The following 7 crystals that contain vanadium are listed with their maximum atomic spin moments, as calculated with WC in the program FLEUR. The crystal structures had been relaxed with r2SCAN before these calculations. Mean atomic masses are given for reference. They follow from the chemical formulas and are not results of the calculations.

```
crystal,structure,max. spin moment of an atom (μB),mean atomic mass (u)
Mg2VO3,Immm,2.2,24.59
VO2,rutile,0.9,27.65
V3Zn,Cu3Au type,0.2,54.55
VW3O8,Cmmm,1.3,60.87
HfV3Co4,Im-3m,1.1,70.88
V2CrRh5,Amm2,1.9,83.55
Hf3VCo4,Im-3m,1.5,102.77
```

The largest maximum atomic spin moment in the table belongs to Mg2VO3 (2.2 μB), the smallest to V3Zn (0.2 μB). No consistent pattern links the mean atomic mass to the maximum atomic spin moment in these data.